Calculations with HSE03 in VASP provided the electron affinity, minimum direct gap and ionisation energy of 7 single layers that contain tellurium, which are presented in the following table. Prior to these calculations, all structures were relaxed with PBEsol.

| crystal | electron affinity (eV) | minimum direct gap (eV) | ionisation energy (eV) |
|---|---|---|---|
| WTe2 | 3.361 | 1.564 | 4.9 |
| MoTe2 | 3.574 | 1.522 | 5.1 |
| PbSb2Te4 | 4.225 | 1.182 | 5.3 |
| ZnTe | 3.813 | 1.652 | 5.5 |
| SbAsTeSe2 | 4.691 | 0.969 | 5.5 |
| PbBi2Te4 | 4.304 | 1.502 | 5.6 |
| BiSbTeSe2 | 4.644 | 1.508 | 5.8 |

A positive relation between electron affinity and ionisation energy is apparent. Crystals whose electron affinity is larger generally have a higher ionisation energy, though not in every case. One departure from the trend concerns SbAsTeSe2 and PbBi2Te4. With 4.691 eV against 4.304 eV, SbAsTeSe2 has the larger electron affinity, but its ionisation energy (5.5 eV) is lower than that of PbBi2Te4 (5.6 eV). The 3 crystals that contain antimony have a mean ionisation energy of 5.5 eV, compared with 5.3 eV for the remaining ones. The ionisation energy ranges from 4.9 eV for WTe2 to 5.8 eV for BiSbTeSe2.